Results for distance to the site's neighbours, change in volume per atom and substitution energy of point defects in crystals that contain lead

Below, 15 point defects in crystals that contain lead are listed together with their distance to the site's neighbours, change in volume per atom and substitution energy, which were obtained from PET-OMat-S calculations in UPET 0.3.1.

```
crystal     crystal structure                      defect  mean distance to neighbours (Å)  change in volume (%)  substitution energy (eV)
Ti3Pb2O8                 C2/m  Sb-doped, cell of 26 atoms                            2.015                  0.36                       0.7
SiPbC2                  P-4m2  Al-doped, cell of 32 atoms                            2.053                 -2.58                      -3.0
TiSnPb2O6                P4mm  Bi-doped, cell of 40 atoms                            2.259                  3.01                       2.0
PbTiO3                   I4/m  Sb-doped, cell of 40 atoms                            2.322                 -0.09                       0.3
Si5Ge6Pb                 P3m1   P-doped, cell of 36 atoms                            2.551                 -0.32                      -0.3
Pb5Se3S2                 C2/m  Al-doped, cell of 30 atoms                            2.678                 -0.85                       0.0
SnPb5Se6                 P2/m  Al-doped, cell of 24 atoms                            2.687                 -2.53                       0.3
PbSe                rock salt  Mo-doped, cell of 32 atoms                            2.743                 -1.74                       2.4
MgPbSe2                  R-3m  Sb-doped, cell of 28 atoms                            2.902                  1.74                       2.4
Mg3Pb3SeS5               P3m1  Ga-doped, cell of 48 atoms                            2.910                 -0.97                       0.6
SnPbSeS                   R3m  Ga-doped, cell of 28 atoms                            2.986                 -1.11                       0.4
PbSe2                  I4/mcm  Cl-doped, cell of 24 atoms                            3.002                  0.42                      -0.5
Pb6Te5Se                 C2/m  As-doped, cell of 24 atoms                            3.046                 -2.11                       1.0
Ac2ZnPb               Heusler  La-doped, cell of 32 atoms                            3.463                 -0.64                      -0.1
Ba5Al5Pb                P-6m2  Sr-doped, cell of 33 atoms                            3.501                 -0.98                       0.0
```

The values show no evident connection between the substitution energy and the change in volume per atom.